For 6 crystals that contain ruthenium, we calculate the band gaps with HSE06, running the calculations in VASP, and collect the results in the table below. All calculations start from crystal structures that r2SCAN+D3(BJ) has already relaxed. The mean atomic mass is simple arithmetic on the formula, not an output of the calculations.

```
crystal,structure,band gap (eV),mean atomic mass (u)
RuSe2,P6_3/mmc,0.000,86.3
RuSe2,Pa-3,1.269,86.3
RuSe2,CdI2 type,0.000,86.3
RuS2,P6_3/mmc,0.000,55.1
RuS2,Pa-3,1.790,55.1
RuO4,C2/c,3.466,33.0
```

Crystals with a larger band gap mostly have a lower mean atomic mass. With a band gap of 1.269 eV, RuSe2 (Pa-3) outranks RuS2 (P6_3/mmc) at 0.000 eV. Its mean atomic mass, however, comes out higher: 86.3 u for RuSe2 (Pa-3) against 55.1 u for RuS2 (P6_3/mmc).